### Point defects in crystals that contain oxygen and their computed distance to the site's neighbours and change in volume per atom

The distance to the site's neighbours and change in volume per atom shown in the table for 7 point defects in crystals that contain oxygen are not measured but computed, using MACE-MPA-0 as implemented in MACE.

```
crystal   crystal structure                                           defect  mean distance to neighbours (Å)  change in volume (%)
Mg3CuO4               Pm-3m                       Au-doped, cell of 32 atoms                           2.2795                   3.2
Ta2O5                  Cmmm                                            10% F                           2.2287                   1.7
Mg5Zn2O7               C2/m                                           10% Cu                           2.1640                   0.3
Al2O3                   R3m  16.7% N, −2% biaxial strain in the (0001) plane                           2.0289                   1.9
MgZnO2                 P3m1                                           25% Ga                           2.0137                   1.6
YGaO3                P6_3cm                       Ge-doped, cell of 30 atoms                           1.9170                   0.2
SiO2               P4_32_12                                            25% B                           1.4611                  -6.7
```

- On the whole, the distance to the site's neighbours and the change in volume per atom rise together: where the distance to the site's neighbours is larger, the change in volume per atom is mostly larger too, with some exceptions.
- Compare Ta2O5 with 10% F with Al2O3 with 16.7% N: Ta2O5 with 10% F has the larger distance to the site's neighbours, 2.2287 Å against 2.0289 Å, while its change in volume per atom of 1.7 % is smaller than the 1.9 % of Al2O3 with 16.7% N.
- Of all the crystals in the table, Au-doped Mg3CuO4 has the largest change in volume per atom, at 3.2 %, whereas SiO2 with 25% B has the smallest change in volume per atom, at -6.7 %.